Crystals of two elements: density, mean nearest-neighbour distance and density of states near the Fermi level

The values below are calculated with rSCAN in VASP and cover the density, mean nearest-neighbour distance and density of states near the Fermi level of 13 crystals of two elements. The mean atomic mass follows from the formula alone and is not a result of the calculations.

| crystal | structure | density (g/cm³) | mean nearest-neighbour distance (Å) | DOS within 0.2 eV of the Fermi level (states/eV per atom) | mean atomic mass (u) |
|---|---|---|---|---|---|
| Nb3Au | Pm-3n | 11.01 | 2.6948 | 1.4 | 119 |
| HfRh3 | Cu3Au type | 13.54 | 2.7647 | 0.8 | 122 |
| NiSe | NiAs type | 7.55 | 2.4826 | 0.6 | 69 |
| FeCo | Pmm2 | 8.46 | 2.4384 | 0.6 | 57 |
| MnNi | CsCl type | 7.61 | 2.5248 | 0.5 | 57 |
| ZrSi | Cmmm | 5.43 | 2.7245 | 0.4 | 60 |
| Ag3Sn | Pmmn | 9.81 | 2.9487 | 0.3 | 111 |
| Be3Sb2 | P-3m1 | 5.21 | 2.4643 | 0.2 | 54 |
| Al3Pt2 | P-3m1 | 9.83 | 2.5119 | 0.2 | 94 |
| SiSn | Iba2 | 4.92 | 2.4862 | 0.2 | 73 |
| GePb | zinc blende | 7.22 | 2.7545 | 0.1 | 140 |
| ZnSe | NiAs type | 6.33 | 2.6660 | 0.1 | 72 |
| GeSn | Pmna | 5.51 | 2.5739 | 0.1 | 96 |

The mean nearest-neighbour distance ranges from 2.4384 Å for FeCo to 2.9487 Å for Ag3Sn. The mean atomic mass and the mean nearest-neighbour distance follow a common tendency, with a higher mean atomic mass generally going with a larger mean nearest-neighbour distance. The tendency does not hold for Al3Pt2 and ZrSi. With a mean atomic mass of 94 u, Al3Pt2 exceeds ZrSi (60 u) in this respect, but its mean nearest-neighbour distance of 2.5119 Å is smaller than that of ZrSi, which is 2.7245 Å.